**Calculated mean nearest-neighbour distance, bulk modulus and shear modulus of crystals of two elements**

For 9 crystals of two elements, the table gives the mean nearest-neighbour distance, bulk modulus and shear modulus as calculated with r2SCAN in the unnamed code.

| crystal | structure | mean nearest-neighbour distance (Å) | bulk modulus (GPa) | shear modulus (GPa) |
|---|---|---|---|---|
| LaAs | NiAs type | 3.13 | 65.5 | 36.3 |
| SiGe | P2_1 | 2.41 | 74.4 | 62.4 |
| Lu2C | R-3m | 2.40 | 78.0 | 44.4 |
| CdO | P4_2/mnm | 2.16 | 90.8 | 12.1 |
| Si7Ge | Pmm2 | 2.36 | 94.0 | 67.4 |
| PtSe2 | Pa-3 | 2.55 | 123.5 | 39.5 |
| SiC | C2/m | 1.76 | 200.6 | 168.3 |
| Be2C | antifluorite | 1.87 | 207.0 | 242.8 |
| Ni8W | I4/mmm | 2.48 | 244.7 | 97.9 |

In most cases, where the shear modulus is higher, the bulk modulus is higher too. The tendency does not hold for SiGe and CdO. Although SiGe has a higher shear modulus (62.4 GPa, compared with 12.1 GPa), its bulk modulus is lower: 74.4 GPa against 90.8 GPa. Of the crystals in the table, Be2C has the highest shear modulus, 242.8 GPa, and CdO the lowest shear modulus, 12.1 GPa.